Films that contain carbon: ionisation energy and electron affinity

This table holds ionisation energy and electron affinity for 11 films that contain carbon. The values come from PBEsol calculations run in GPAW.

| crystal | crystal structure | film | ionisation energy (eV) | electron affinity (eV) |
|---|---|---|---|---|
| Cs2PtC2(11-20) | P-3m1 | 11.2 Å | 2.068 | 1.09 |
| Rb4PdPtC4(11-20) | P-3m1 | 10.7 Å | 2.275 | 1.21 |
| ZrSiC2(11-20) | P6_3mc | 8.4 Å | 3.378 | 3.10 |
| In2TeC(11-20) | R3m | 5.9 Å | 4.660 | 4.33 |
| Y2H2C(11-20) | P-3m1 | 3.6 Å | 2.632 | 1.81 |
| Al2CS(11-20) | P3m1 | 5.2 Å | 4.579 | 3.79 |
| Si2PbC3(11-20) | P3m1 | 8.2 Å | 4.053 | 3.99 |
| Cs4CuRhC4(11-20) | P-3m1 | 11.2 Å | 2.089 | 1.18 |
| SiGe2C(11-20) | P3m1 | 3.5 Å | 4.837 | 4.40 |
| SiC(10-10) | NiAs type | 4.9 Å | 5.851 | 5.78 |
| NaC(110) | I4_1/acd | 7.1 Å | 4.928 | 1.62 |

The largest electron affinity in the table belongs to SiC(10-10), at 5.78 eV. At the other end is Cs2PtC2(11-20), with 1.09 eV. There is a tendency for the ionisation energy to be higher in crystals whose electron affinity is larger. The tendency does not hold for Si2PbC3(11-20) and NaC(110). The electron affinity of Si2PbC3(11-20) is larger, at 3.99 eV against 1.62 eV, but its ionisation energy is lower: 4.053 eV against 4.928 eV. The 4 crystals that contain silicon have a mean electron affinity of 4.32 eV. The others average 2.15 eV.